# Table of ionisation energy, electron affinity and minimum direct gap for films with (11-20) faces that contain germanium

The following data cover 9 films with (11-20) faces that contain germanium. Their ionisation energy, electron affinity and minimum direct gap were calculated with PBE, using GPAW. Each structure had first been relaxed with PBEsol.

| crystal | crystal structure | film | ionisation energy (eV) | electron affinity (eV) | minimum direct gap (eV) |
|---|---|---|---|---|---|
| TiSiGeC(11-20) | P3m1 | 7.3 Å | 4.44 | 4.1 | 0.41 |
| Cd3Hg2Ge5N10(11-20) | – | 8 Å, Hg at the surface | 5.36 | 5.0 | 0.47 |
| MgGeSe3(11-20) | R3c | 13.2 Å | 5.81 | 5.3 | 0.50 |
| Ge2SnTe2Se(11-20) | P3m1 | 6.3 Å | 4.51 | 4.0 | 0.68 |
| CaCdGeP2(11-20) | P6_3mc | 4.0 Å | 4.37 | 3.8 | 0.71 |
| Si3Ge2C(11-20) | P3m1 | 3.6 Å | 4.80 | 4.3 | 0.73 |
| GeTe(11-20) | R3m | 8.3 Å | 4.49 | 3.8 | 0.76 |
| SiGe2Sn(11-20) | R3m | 8.2 Å, H-capped | 4.53 | 3.5 | 1.15 |
| Si3Ge(11-20) | P3m1 | 5.8 Å, H-capped | 5.08 | 2.8 | 2.66 |

The values of electron affinity span the interval between Si3Ge(11-20), with 2.8 eV, and MgGeSe3(11-20), with 5.3 eV. There is a general tendency for a larger minimum direct gap to be accompanied by a smaller electron affinity. MgGeSe3(11-20) is an exception: its minimum direct gap is larger than that of TiSiGeC(11-20) (0.50 eV against 0.41 eV), yet its electron affinity is larger (5.3 eV against 4.1 eV). Of the crystals listed, 4 contain silicon. Their mean electron affinity is 3.7 eV, compared with 4.4 eV for the others.